# Density and elastic constant C11 of crystals of three elements

For 7 crystals of three elements, we compute the density and elastic constant C11 with PET-OMat-S, using UPET, and collect the results in the table below.

| crystal | structure | density (g/cm³) | C11 (GPa) |
|---|---|---|---|
| TaAl10Co | R-3 | 4.55 | 160 |
| Al6CoAu | P-6m2 | 5.41 | 102 |
| LiLaAg | P-6m2 | 5.66 | 54 |
| Al2CoNi | I4/mmm | 6.01 | 288 |
| V2GaC | R3m | 6.35 | 312 |
| Co2Ni3Cu2 | R3m | 9.04 | 326 |
| CoIrRu | P3m1 | 14.77 | 505 |

At 505 GPa, the elastic constant C11 of CoIrRu is the highest elastic constant C11 in the table. The lowest elastic constant C11 belongs to LiLaAg, with 54 GPa. Crystals with a higher elastic constant C11 tend to have a higher density as well. TaAl10Co does not follow this trend. Its elastic constant C11 is higher than that of LiLaAg (160 GPa against 54 GPa), but its density is lower (4.55 g/cm³ against 5.66 g/cm³).